The table below gives the defect formation energy and maximum shift of a host atom of 12 lanthanum vacancies. I calculated all values with PBE in VASP 6.6.1.

```json
[
  {"crystal": "La3AgGeS7", "crystal structure": "P6_3", "defect": "La vacancy, cell of 23 atoms", "defect formation energy (eV)": 8.1, "max. shift of a host atom (Å)": 1.22},
  {"crystal": "La2I3Br3", "crystal structure": "P-6", "defect": "La vacancy (next to 3 Br and 6 I), cell of 23 atoms", "defect formation energy (eV)": 8.5, "max. shift of a host atom (Å)": 1.21},
  {"crystal": "La3YO6", "crystal structure": "P3m1", "defect": "La vacancy (site 1 of 3), cell of 29 atoms", "defect formation energy (eV)": 12.2, "max. shift of a host atom (Å)": 0.94},
  {"crystal": "La5YO9", "crystal structure": "P3m1", "defect": "La vacancy (site 5 of 5), cell of 44 atoms", "defect formation energy (eV)": 11.9, "max. shift of a host atom (Å)": 0.70},
  {"crystal": "LaYO3", "crystal structure": "Cm", "defect": "La vacancy, +4.5% biaxial strain in the (10-10) plane, cell of 29 atoms", "defect formation energy (eV)": 11.7, "max. shift of a host atom (Å)": 0.70},
  {"crystal": "La2SnPbO6", "crystal structure": "R-3", "defect": "La vacancy, cell of 29 atoms", "defect formation energy (eV)": 9.3, "max. shift of a host atom (Å)": 0.57},
  {"crystal": "LaAlSi", "crystal structure": "I4_1md", "defect": "La vacancy, cell of 29 atoms", "defect formation energy (eV)": 4.1, "max. shift of a host atom (Å)": 0.37},
  {"crystal": "LaScH4", "crystal structure": "R-3m", "defect": "La vacancy, cell of 23 atoms", "defect formation energy (eV)": 2.9, "max. shift of a host atom (Å)": 0.26},
  {"crystal": "La2TiZnO6", "crystal structure": "R-3", "defect": "La vacancy, cell of 29 atoms", "defect formation energy (eV)": 11.7, "max. shift of a host atom (Å)": 0.26},
  {"crystal": "LaNiBN", "crystal structure": "P4/nmm", "defect": "La vacancy, cell of 31 atoms", "defect formation energy (eV)": 3.7, "max. shift of a host atom (Å)": 0.21},
  {"crystal": "La2Mg17", "crystal structure": "P6_3/mmc", "defect": "La vacancy (18-fold site), cell of 37 atoms", "defect formation energy (eV)": 2.4, "max. shift of a host atom (Å)": 0.16},
  {"crystal": "LaPd5", "crystal structure": "P6/mmm", "defect": "La vacancy, cell of 35 atoms", "defect formation energy (eV)": 2.2, "max. shift of a host atom (Å)": 0.13}
]
```

Crystals with a larger maximum shift of a host atom mostly have a higher defect formation energy as well. The La vacancy in La3AgGeS7 does not fit this tendency: its maximum shift of a host atom is larger than that of the La vacancy in La5YO9 (1.22 Å against 0.70 Å), yet its defect formation energy is lower (8.1 eV against 11.9 eV). The defect formation energy ranges from 2.2 eV for the La vacancy in LaPd5 to 12.2 eV for the La vacancy in La3YO6.

The defect energies are for neutral defects, with atoms exchanged with the pure elements.